Crystals of three elements: maximum zone-centre phonon frequency without LO shift, density, volume per atom and minimum optical phonon frequency

Using SevenNet with SevenNet-l3i5+D3(BJ), the maximum zone-centre phonon frequency without LO shift, density, volume per atom and minimum optical phonon frequency of 10 crystals of three elements were calculated, and they are listed in the following table.

```
crystal    structure  max. phonon at Γ, no LO shift (cm⁻¹)  density (g/cm³)  volume per atom (Å³)  min. optical phonon at Γ (cm⁻¹)
In2TeSe       P6_3mc                                 199.6             5.52                32.818                            16.08
SnSeS           P3m1                                 305.6             5.20                24.466                           119.13
HfSnS4          P2/m                                 326.5             5.33                22.075                            67.57
Li2BiF5         I4/m                                 683.6             4.34                15.205                           -64.02
AlCuF4          Cmmm                                 625.1             3.92                11.766                            26.83
CdSiAs2        I-42d                                 348.3             5.06                23.837                            40.09
Zn3CdO4         Amm2                                 535.1             5.86                13.204                            57.23
LuNbO4         P-4m2                                 670.2             8.31                11.051                          -175.56
ScAl3N4         P3m1                                 821.3             3.32                11.369                           113.00
Zn3Cd2Te5        R3m                                 182.8             5.71                30.803                            21.87
```

The volume per atom and the maximum zone-centre phonon frequency without LO shift tend to move in opposite directions: a larger volume per atom usually goes with a lower maximum zone-centre phonon frequency without LO shift. Li2BiF5 and AlCuF4 break the pattern. The volume per atom is 15.205 Å³ for Li2BiF5 and 11.766 Å³ for AlCuF4, yet the maximum zone-centre phonon frequency without LO shift of Li2BiF5, 683.6 cm⁻¹, is higher than the 625.1 cm⁻¹ of AlCuF4. In2TeSe has the largest volume per atom in the table, 32.818 Å³, and LuNbO4 has the smallest, 11.051 Å³. Imaginary phonon frequencies are given as negative values in the table. Their presence indicates that this form of the structure is not stable.